The maximum gap near the Fermi level, substitution energy and change in volume per atom of point defects in crystals that contain oxygen

Each of the 10 point defects in crystals that contain oxygen in the table has its maximum gap near the Fermi level, substitution energy and change in volume per atom from a calculation with r2SCAN, run in the unnamed plane-wave code.

| crystal | crystal structure | defect | max. gap near the Fermi level (eV) | substitution energy (eV) | change in volume (%) |
|---|---|---|---|---|---|
| Ta2O5 | C2/c | Cu-doped, cell of 42 atoms | 3.3 | 13.175 | -1.79 |
| NiO | R-3m | Te-doped, cell of 28 atoms | 0.6 | 6.158 | 5.64 |
| Mg2Zn3O5 | R3m | As-doped, cell of 40 atoms | 0.4 | 5.512 | 3.58 |
| SrHfO3 | I4/mcm | Pb-doped, cell of 40 atoms | 4.6 | 4.471 | 0.20 |
| MgO | rock salt | Ni-doped, cell of 54 atoms | 3.4 | 3.572 | -0.14 |
| Ge2SnO6 | C2/c | Bi-doped, cell of 36 atoms | 2.0 | 2.824 | 1.79 |
| Mg2ZnCdO4 | Pmm2 | B-doped, cell of 32 atoms | 1.6 | 0.964 | 1.26 |
| Sr2TiO4 | I4/mmm | Ta-doped, cell of 63 atoms | 2.6 | 0.876 | 0.94 |
| LaYCuAuO4 | P-6m2 | Ag-doped, cell of 48 atoms | 2.7 | 0.622 | 0.62 |
| InCuO2 | C2/m | Zn-doped, +0.75% biaxial strain in the (11-20) plane, cell of 36 atoms | 0.5 | -0.079 | 0.74 |

The largest maximum gap near the Fermi level belongs to Pb-doped SrHfO3 (4.6 eV), the smallest maximum gap near the Fermi level to As-doped Mg2Zn3O5 (0.4 eV). There is a tendency for the change in volume per atom to be smaller in crystals whose maximum gap near the Fermi level is larger.

The tendency does not hold for Bi-doped Ge2SnO6 and Zn-doped InCuO2. The maximum gap near the Fermi level of Bi-doped Ge2SnO6 is larger (2.0 eV against 0.5 eV), but its change in volume per atom is larger (1.79 % against 0.74 %). Another exception: Pb-doped SrHfO3 has a larger maximum gap near the Fermi level than Cu-doped Ta2O5 (4.6 eV against 3.3 eV), yet its change in volume per atom is larger, 0.20 % compared with -1.79 %.